The following values are calculated, not measured: band gap, mean nearest-neighbour distance and density for 12 crystals that contain barium, obtained with HSE06 in VASP. The mean atomic mass is not a result of the calculations. It follows directly from the formula.

```
crystal,mean atomic mass (u),band gap (eV),mean nearest-neighbour distance (Å),density (g/cm³)
BaPb3 (Cu3Au type),190,0.0,3.6038,9.52
Ba2RuBiO6 (Fm-3m),68,1.3,2.1917,7.46
Ba4ZrHfTi2O12 (I4/mmm),55,3.3,2.1674,6.75
Ba2TiSnO6 (P4mm),54,4.2,2.1296,6.63
Ba2LaRuO6 (R-3),61,2.2,2.1536,6.53
Ba2ScRuO6 (Fm-3m),52,1.9,2.1511,6.41
BaTiSe3 (P4mm),84,0.0,2.6464,5.43
Ba2SO (Pnnm),81,3.1,2.7687,4.92
BaSrTe2 (R-3m),120,2.3,3.4076,4.92
BaLiCuO2 (P-4m2),48,3.4,1.9783,4.90
Ba8S7O (P-3m1),84,2.8,3.0538,4.51
BaS (NiAs type),85,2.9,3.1892,4.35
```

On the whole, the mean nearest-neighbour distance follows the mean atomic mass: where the mean atomic mass is higher, the mean nearest-neighbour distance is usually larger too. One departure from the trend: Ba2TiSnO6 has a higher mean atomic mass than Ba2ScRuO6 (54 u versus 52 u), while its mean nearest-neighbour distance is smaller (2.1296 Å versus 2.1511 Å). At the upper end of the mean nearest-neighbour distance values is BaPb3 with 3.6038 Å. At the lower end is BaLiCuO2 with 1.9783 Å.